The table lists band gap and volume per atom for 10 crystals of four elements. All values were calculated with r2SCAN in VASP.

| crystal | band gap (eV) | volume per atom (Å³) |
|---|---|---|
| NbAlCuPt (F-43m) | 0.000 | 15.015 |
| InAg7AuSn (Pm) | 0.000 | 18.909 |
| SrTiGa2O6 (R32) | 2.195 | 11.026 |
| Mg2VInO6 (Cc) | 2.421 | 11.865 |
| Cs2KScI6 (Fm-3m) | 2.733 | 47.999 |
| ScTlCu2O4 (P-6m2) | 0.000 | 13.977 |
| TaNbMo2P4 (Pmm2) | 0.000 | 15.142 |
| HfTiSn2O6 (Fm-3m) | 2.164 | 12.898 |
| SrCaZr2O6 (I-42m) | 4.322 | 13.561 |
| TiSi2GeO8 (P3) | 4.816 | 17.699 |

Here the band gap varies without a clear connection to the volume per atom. Averaged over the 6 crystals that contain oxygen, the band gap comes to 2.653 eV. Over the others it comes to 0.683 eV.